Crystals of space group Cmcm compared by mean nearest-neighbour distance and formation energy

Below are mean nearest-neighbour distance and formation energy of 6 crystals of space group Cmcm. None of the values is measured. They were computed in VASP 6.6.1 with PBEsol.

```
crystal,mean nearest-neighbour distance (Å),formation energy (eV/atom)
RbPbI3,3.283,-1.162
SrZrO3,2.186,-3.409
ScZrHf2N,2.359,-0.823
TiGe,2.544,-0.671
Hf2ZnO5,2.003,-3.049
BaCoSeO,2.267,-1.399
```

For formation energy, TiGe leads with -0.671 eV/atom. SrZrO3 comes last with -3.409 eV/atom. The formation energy and the mean nearest-neighbour distance tend to rise together. Crystals with a higher formation energy mostly have a larger mean nearest-neighbour distance. ScZrHf2N and RbPbI3 form an exception. ScZrHf2N has a higher formation energy (-0.823 eV/atom against -1.162 eV/atom). Its mean nearest-neighbour distance is smaller all the same (2.359 Å against 3.283 Å). Split the table by whether the crystals contain oxygen. The 3 that do average -2.619 eV/atom in formation energy. The rest average -0.885 eV/atom.